Calculated entropy at 298 K and Debye temperature of crystals that contain arsenic

The table below lists the entropy at 298 K and Debye temperature of 13 crystals that contain arsenic, as calculated with PBEsol in VASP.

```json
[
  {"crystal": "RuAs2 (Pnnm)", "entropy at 298 K (J/(K·mol of atoms))": 27.2, "elastic Debye temperature (K)": 478.36},
  {"crystal": "NbAs2 (C2/m)", "entropy at 298 K (J/(K·mol of atoms))": 28.5, "elastic Debye temperature (K)": 453.01},
  {"crystal": "TiAs (NiAs type)", "entropy at 298 K (J/(K·mol of atoms))": 29.0, "elastic Debye temperature (K)": 436.78},
  {"crystal": "OsAs2 (Pnnm)", "entropy at 298 K (J/(K·mol of atoms))": 28.5, "elastic Debye temperature (K)": 434.62},
  {"crystal": "Al6As5N (P31m)", "entropy at 298 K (J/(K·mol of atoms))": 25.3, "elastic Debye temperature (K)": 411.24},
  {"crystal": "Ga2AsP (P3m1)", "entropy at 298 K (J/(K·mol of atoms))": 29.9, "elastic Debye temperature (K)": 374.29},
  {"crystal": "PdPtAs4 (P2_1/c)", "entropy at 298 K (J/(K·mol of atoms))": 30.2, "elastic Debye temperature (K)": 362.17},
  {"crystal": "Li4Zn3CdAs4 (P-43m)", "entropy at 298 K (J/(K·mol of atoms))": 31.0, "elastic Debye temperature (K)": 360.20},
  {"crystal": "Ga3SbAs2 (I-4m2)", "entropy at 298 K (J/(K·mol of atoms))": 35.2, "elastic Debye temperature (K)": 295.75},
  {"crystal": "AlIn2As3 (I-4m2)", "entropy at 298 K (J/(K·mol of atoms))": 35.3, "elastic Debye temperature (K)": 271.60},
  {"crystal": "La2SbAs (P4/mmm)", "entropy at 298 K (J/(K·mol of atoms))": 41.5, "elastic Debye temperature (K)": 249.13},
  {"crystal": "MgSnAs2 (I-42d)", "entropy at 298 K (J/(K·mol of atoms))": 35.8, "elastic Debye temperature (K)": 243.52},
  {"crystal": "Rb3As (P6_3/mmc)", "entropy at 298 K (J/(K·mol of atoms))": 57.8, "elastic Debye temperature (K)": 117.74}
]
```

Among the crystals listed, Rb3As has the highest entropy at 298 K, at 57.8 J/(K·mol of atoms), and Al6As5N the lowest, at 25.3 J/(K·mol of atoms). For most pairs of crystals in the table, the one with the higher Debye temperature has the lower entropy at 298 K. The tendency does not hold for NbAs2 and Al6As5N. With a Debye temperature of 453.01 K, NbAs2 exceeds Al6As5N (411.24 K) in this respect, but its entropy at 298 K of 28.5 J/(K·mol of atoms) is higher than that of Al6As5N, which is 25.3 J/(K·mol of atoms).